For 9 crystals that contain lead, the volume per atom and density were calculated with PET-OMAD-S using UPET 0.3.1, and the results are collected in the table below. The mean atomic mass column is taken from the formula rather than from the calculations.

<table>
<tr><th>crystal</th><th>structure</th><th>mean atomic mass (u)</th><th>volume per atom (Å³)</th><th>density (g/cm³)</th></tr>
<tr><td>CsLiPb2Br6</td><td>P4/mmm</td><td>103</td><td>40.0</td><td>4.3</td></tr>
<tr><td>Be2Pb2AsP3</td><td>R3m</td><td>75</td><td>21.2</td><td>5.9</td></tr>
<tr><td>LaPbTe2</td><td>P4/mmm</td><td>150</td><td>33.3</td><td>7.5</td></tr>
<tr><td>CdPbTeS</td><td>R3m</td><td>120</td><td>26.1</td><td>7.6</td></tr>
<tr><td>GePb3Te4</td><td>R3m</td><td>151</td><td>32.5</td><td>7.7</td></tr>
<tr><td>TaPb2AsO6</td><td>Amm2</td><td>77</td><td>14.6</td><td>8.7</td></tr>
<tr><td>GePb3C2</td><td>P3m1</td><td>120</td><td>22.2</td><td>9.0</td></tr>
<tr><td>SiPbO3</td><td>cubic perovskite</td><td>57</td><td>10.2</td><td>9.2</td></tr>
<tr><td>Au2Pb</td><td>cubic Laves</td><td>200</td><td>20.9</td><td>15.9</td></tr>
</table>

CsLiPb2Br6 tops the table for volume per atom with 40.0 Å³, while SiPbO3 comes last with 10.2 Å³. On the whole, the volume per atom tends to fall as the density rises.

The tendency does not hold for GePb3Te4 and Be2Pb2AsP3. The density is 7.7 g/cm³ for GePb3Te4 and 5.9 g/cm³ for Be2Pb2AsP3, while the volume per atom is 32.5 Å³ and 21.2 Å³ respectively, so the volume per atom of GePb3Te4 is larger. Although the atoms of GePb3Te4 take up more room than those of Be2Pb2AsP3, GePb3Te4 has the higher density, because its mean atomic mass of 151 u exceeds the 75 u of Be2Pb2AsP3. Averaged over the 3 crystals that contain tellurium, the volume per atom is 30.6 Å³. The remaining crystals average 21.5 Å³.